The table gives band gap, ionisation energy and electron affinity of 8 films with (11-20) faces. These are calculated values, obtained with PBE+D4 in CP2K. All geometries come from a prior relaxation with PBE.

```
crystal	crystal structure	film	band gap (eV)	ionisation energy (eV)	electron affinity (eV)
NaAuTe(11-20)	P6_3/mmc	9.4 Å	1.9	5.1	3.18
TeO3(11-20)	R-3c	10.1 Å	0.2	8.7	8.51
GaCuAsBr(11-20)	R3m	6.1 Å	1.0	5.3	4.28
Al5As3P2(11-20)	R3m	8.0 Å	1.3	5.4	4.17
AlGa2As3(11-20)	P3m1	4.1 Å	1.8	5.2	3.46
BaCd2Sb2(11-20)	P-3m1	9.7 Å	0.7	3.8	3.11
Ga2SbP(11-20)	R3m	4.1 Å	1.4	5.2	3.75
ZnHgTeSe(11-20)	R3m	4.4 Å	1.8	5.3	3.50
```

Crystals with a larger electron affinity mostly have a higher ionisation energy as well. An exception: GaCuAsBr(11-20) has a larger electron affinity than Al5As3P2(11-20) (4.28 eV, 4.17 eV), but a lower ionisation energy (5.3 eV, 5.4 eV). The electron affinity ranges from 3.11 eV for BaCd2Sb2(11-20) to 8.51 eV for TeO3(11-20).